### A table of elastic constant C44 and bulk modulus for crystals of space group P3m1

For 8 crystals of space group P3m1, we calculate the elastic constant C44 and bulk modulus with LDA, running the calculations in VASP, and collect the results in the table below. The mean atomic mass does not come from the calculations. It follows directly from the chemical formula.

<table>
<tr><th>crystal</th><th>mean atomic mass (u)</th><th>C44 (GPa)</th><th>bulk modulus (GPa)</th></tr>
<tr><td>MgHgSe2</td><td>96</td><td>11.7</td><td>53</td></tr>
<tr><td>CdHgTeSe</td><td>130</td><td>11.8</td><td>51</td></tr>
<tr><td>MgCdSe2</td><td>74</td><td>13.2</td><td>54</td></tr>
<tr><td>MgZnSe2</td><td>62</td><td>15.9</td><td>60</td></tr>
<tr><td>Al2InSb3</td><td>89</td><td>23.8</td><td>53</td></tr>
<tr><td>GaAlSb2</td><td>85</td><td>24.3</td><td>56</td></tr>
<tr><td>Al2InP3</td><td>44</td><td>36.5</td><td>83</td></tr>
<tr><td>AlGa2N3</td><td>35</td><td>98.6</td><td>205</td></tr>
</table>

The table shows an opposing tendency: a higher bulk modulus usually goes with a lower mean atomic mass. With a bulk modulus of 56 GPa, GaAlSb2 outranks MgCdSe2 at 54 GPa. Its mean atomic mass, however, comes out higher: 85 u for GaAlSb2 against 74 u for MgCdSe2. Among the crystals, 4 contain selenium. Their mean bulk modulus is 54 GPa, against 99 GPa for all the others.